## Degree of spin polarisation near the Fermi level and net spin moment per atom in a set of crystals that contain silicon

For 9 crystals that contain silicon, I computed the degree of spin polarisation near the Fermi level and net spin moment per atom with SIESTA at the LDA level, and the results are collected in the following table. All structures had first been relaxed using PBEsol.

| crystal | degree of spin polarisation (%) | net moment per atom (μB) |
|---|---|---|
| Fe3Si (Fm-3m) | 1.9 | 1.204 |
| Zr2VRu3Si3 (Amm2) | 4.4 | 0.059 |
| Co5Si3Ge2 (C2/m) | 4.6 | 0.143 |
| TaCo6SiGe (P-6) | 10.2 | 0.170 |
| Mn2Co2SiGe (P-6m2) | 17.7 | 0.845 |
| Co3Ni3Si2Ge (Pm) | 24.7 | 0.141 |
| MnNi2Si (Heusler) | 30.5 | 0.902 |
| V2MnSi (Heusler) | 33.5 | 0.058 |
| Ti2Co2SiGe (P-6m2) | 45.7 | 0.339 |

The net spin moment per atom does not follow the degree of spin polarisation near the Fermi level in any evident way here. Fe3Si has the largest net spin moment per atom in the table, at 1.204 μB, while V2MnSi has the smallest, at 0.058 μB.